## Calculated lattice parameter a, formation energy and density of crystals of space group P3m1 that contain selenium

The table lists the lattice parameter a, formation energy and density of 8 crystals of space group P3m1 that contain selenium, calculated with LDA in SIESTA 5.4.2. Mean atomic masses follow directly from the formulas and are not calculation results.

| crystal | a (Å) | mean atomic mass (u) | formation energy (eV/atom) | density (g/cm³) |
|---|---|---|---|---|
| Ta2SeS3 | 3.3200 | 89.5 | -1.23 | 8.13 |
| Hg6Se5S | 4.2886 | 135.9 | -0.25 | 8.36 |
| Bi8Se3S | 4.1741 | 161.7 | -0.19 | 9.08 |
| ZrTi3Te3Se5 | 3.6199 | 84.4 | -1.06 | 6.06 |
| Bi8PSe3 | 4.1411 | 161.6 | -0.08 | 9.25 |
| TiW3Te3Se5 | 3.3782 | 114.8 | -0.44 | 8.82 |
| TiSnSe4 | 3.6763 | 80.4 | -0.73 | 5.79 |
| InCuSe2 | 4.0482 | 84.1 | -0.28 | 5.91 |

The formation energy is usually higher where the lattice parameter a is larger. Exceptions exist. One is Hg6Se5S, whose lattice parameter a of 4.2886 Å is larger than the 4.1411 Å of Bi8PSe3, while its formation energy of -0.25 eV/atom is lower than the -0.08 eV/atom of Bi8PSe3.